# Refractive index at 589 nm, volume per atom and median optical transition energy of crystals of two elements

The table below lists the refractive index at 589 nm, volume per atom and median optical transition energy of 13 crystals of two elements, calculated with PBEsol in VASP 6.6.1. The mean atomic mass in the table is not a result of the calculations but follows directly from the formula.

| crystal | mean atomic mass (u) | refractive index at 589 nm | volume per atom (Å³) | median optical transition energy (eV) |
|---|---|---|---|---|
| PbSe (rock salt) | 143.09 | 5.83 | 28.4 | 2.37 |
| In2S3 (Cc) | 65.16 | 2.97 | 25.4 | 5.24 |
| Mg2Si (antifluorite) | 25.56 | 6.91 | 21.1 | 2.72 |
| MgP4 (P2_1/c) | 29.64 | 4.01 | 19.3 | 4.10 |
| NaO (P4_2/mnm) | 19.49 | 1.70 | 15.1 | 8.26 |
| BeS (P4_2/mnm) | 20.54 | 2.48 | 14.9 | 7.19 |
| ScN (zinc blende) | 29.48 | 3.04 | 14.2 | 5.55 |
| SiO2 (P3_221) | 20.03 | 1.60 | 12.9 | 12.79 |
| Mg2C3 (Pnnm) | 16.93 | 2.93 | 12.5 | 4.62 |
| TiO2 (Pbca) | 26.62 | 3.01 | 10.7 | 4.98 |
| AlN (wurtzite) | 20.49 | 2.22 | 10.5 | 8.60 |
| LiO (P4_2/mnm) | 11.47 | 1.69 | 9.7 | 9.28 |
| SiN2 (Pa-3) | 18.70 | 2.42 | 7.3 | 10.33 |

The highest refractive index at 589 nm in the table is found for Mg2Si (6.91), and the lowest refractive index at 589 nm for SiO2 (1.60). A higher refractive index at 589 nm mostly goes together with a lower median optical transition energy in this table. An exception is found for ScN and Mg2C3: ScN has the higher refractive index at 589 nm of the two (3.04 against 2.93), yet its median optical transition energy is higher (5.55 eV against 4.62 eV).